## Crystals of space group P3m1 compared by band gap and mean nearest-neighbour distance

Values: band gap and mean nearest-neighbour distance of 11 crystals of space group P3m1, obtained from PBEsol+D3 calculations run in GPAW. Unlike the other columns, the mean atomic mass is fixed by the formula.

| crystal | band gap (eV) | mean nearest-neighbour distance (Å) | mean atomic mass (u) |
|---|---|---|---|
| Al2GaP3 | 1.413 | 2.359 | 36.1 |
| Al2Ga2AsN3 | 0.000 | 1.999 | 38.8 |
| MgSiAs2 | 0.000 | 2.368 | 50.6 |
| MgGeAs2 | 0.000 | 2.431 | 61.7 |
| MgZn2Se3 | 1.549 | 2.436 | 65.3 |
| Zn2TeS | 0.288 | 2.379 | 72.6 |
| GaInAsP | 0.000 | 2.464 | 72.6 |
| MgSnAs2 | 0.000 | 2.559 | 73.2 |
| SnSeS | 0.625 | 2.623 | 76.6 |
| Al2GaSb3 | 0.616 | 2.642 | 81.5 |
| MgPbAs2 | 0.000 | 2.596 | 95.3 |

Of all entries, Al2GaSb3 has the largest mean nearest-neighbour distance, at 2.642 Å, while Al2Ga2AsN3 has the smallest, at 1.999 Å. Broadly, mean nearest-neighbour distance and mean atomic mass rise together, so a larger mean nearest-neighbour distance usually means a higher mean atomic mass. Compare MgZn2Se3 and Zn2TeS: the mean nearest-neighbour distance is 2.436 Å against 2.379 Å, so larger for MgZn2Se3, but the mean atomic mass of MgZn2Se3, 65.3 u, is lower than the 72.6 u of Zn2TeS. Al2GaP3 and Zn2TeS almost match in mean nearest-neighbour distance (2.359 Å against 2.379 Å). Their mean atomic masses, 36.1 u and 72.6 u, do not. Down one group (MgSiAs2 2.368 Å, MgGeAs2 2.431 Å, MgSnAs2 2.559 Å, MgPbAs2 2.596 Å), the mean nearest-neighbour distance increases at every step.